Included here are 7 crystals of space group Amm2, each with its bulk modulus and estimated Vickers hardness. The calculations were carried out in UPET at the PET-OMAD-S+D3(BJ) level.

| crystal | bulk modulus (GPa) | estimated Vickers hardness (GPa) |
|---|---|---|
| In4As3P | 62 | 4.0 |
| Al8Sb6AsP | 60 | 4.5 |
| Ga4In4As3P5 | 70 | 5.1 |
| AlGa3SbAs3 | 65 | 5.2 |
| Ga4As3P | 74 | 6.0 |
| Al4AsP3 | 83 | 6.1 |
| Al2B2AsP3 | 111 | 8.6 |

Across the set, estimated Vickers hardness ranges from 4.0 GPa for In4As3P to 8.6 GPa for Al2B2AsP3. Crystals with a higher bulk modulus generally also have a higher estimated Vickers hardness, although the pattern is not without exceptions. One counter-example is In4As3P, whose bulk modulus of 62 GPa is higher than the 60 GPa of Al8Sb6AsP. Even so, its estimated Vickers hardness is lower, at 4.0 GPa compared with 4.5 GPa.